### Comparison of distance to the site's neighbours and substitution energy across point defects in crystals that contain titanium

The table lists the distance to the site's neighbours and substitution energy of 13 point defects in crystals that contain titanium, calculated with PET-OMat-S in UPET 0.3.1.

```
crystal     crystal structure                             defect  mean distance to neighbours (Å)  substitution energy (eV)
TiWSi2                  P-6m2         Hf-doped, cell of 36 atoms                            2.684                     -0.61
TiNiSn           half-Heusler         Zr-doped, cell of 24 atoms                            2.620                     -0.30
Ti                        hcp         Ni-doped, cell of 36 atoms                            2.853                     -0.06
Ti2CoNiSi8               Cmmm         Zr-doped, cell of 24 atoms                            2.730                     -0.04
Ti3Al5Co4                  Pm         Hf-doped, cell of 24 atoms                            2.762                      0.14
TiRuTe           half-Heusler         Se-doped, cell of 24 atoms                            2.605                      0.22
Ti3V2Si3             P6_3/mcm         Mn-doped, cell of 32 atoms                            2.500                      0.26
TiZn                CsCl type         Mo-doped, cell of 32 atoms                            2.762                      1.02
ZrHfTiN3                 P3m1         Mo-doped, cell of 24 atoms                            2.235                      2.90
Ti2Br3Cl3                   –  Ru-doped, sheet, cell of 32 atoms                            2.468                      3.65
Sr2ZrTiO6                I4/m         Sb-doped, cell of 40 atoms                            2.024                      6.38
Zr2HfTiO8                C222         Sb-doped, cell of 36 atoms                            2.034                      6.91
TiO2                 I4_1/amd         Rh-doped, cell of 30 atoms                            2.000                      7.89
```

Crystals with a higher substitution energy tend to have a smaller distance to the site's neighbours. Compare Mo-doped TiZn and Zr-doped TiNiSn. The substitution energy is higher for Mo-doped TiZn (1.02 eV) than for Zr-doped TiNiSn (-0.30 eV), while the distance to the site's neighbours is larger for Mo-doped TiZn (2.762 Å) than for Zr-doped TiNiSn (2.620 Å).

Another case concerns Hf-doped Ti3Al5Co4 and Hf-doped TiWSi2. The substitution energy is higher for Hf-doped Ti3Al5Co4 (0.14 eV versus -0.61 eV), and yet the distance to the site's neighbours of Hf-doped Ti3Al5Co4 (2.762 Å) is larger than that of Hf-doped TiWSi2 (2.684 Å). Of all entries, Ni-doped Ti has the largest distance to the site's neighbours, at 2.853 Å. Rh-doped TiO2 has the smallest, at 2.000 Å. The energies refer to neutral defects, with the pure elements as the source and sink of atoms.